# Results for crystals of three elements: formation energy, mean nearest-neighbour distance and density of states near the Fermi level

Each row gives the calculated formation energy, mean nearest-neighbour distance and density of states near the Fermi level for one of 8 crystals of three elements. The calculations used PBE, run in VASP.

| crystal | formation energy (eV/atom) | mean nearest-neighbour distance (Å) | DOS within 0.2 eV of the Fermi level (states/eV per atom) |
|---|---|---|---|
| Hf2NbSe6 (Immm) | −0.7305 | 2.73 | 0.80 |
| ZrMo3N4 (P2/m) | −0.6567 | 2.19 | 0.46 |
| BaNi2Ge2 (I4/mmm) | −0.4631 | 2.60 | 0.63 |
| ZnIr2Si2 (P-3m1) | −0.4315 | 2.42 | 0.31 |
| FeRe3Si4 (R3) | −0.3260 | 2.38 | 0.59 |
| PtMoSe4 (Cmmm) | −0.1356 | 2.52 | 0.79 |
| Ni3Au2Sb2 (Cm) | −0.0889 | 2.59 | 0.58 |
| In2AgS4 (I4/mmm) | 0.0939 | 2.41 | 0.76 |

Of all entries, In2AgS4 has the highest formation energy, at 0.0939 eV/atom. Hf2NbSe6 has the lowest, at −0.7305 eV/atom. The mean nearest-neighbour distance and the formation energy show no evident connection here. The mean nearest-neighbour distance hardly separates BaNi2Ge2 (2.60 Å) from Ni3Au2Sb2 (2.59 Å). Their formation energies, −0.4631 eV/atom and −0.0889 eV/atom, differ distinctly.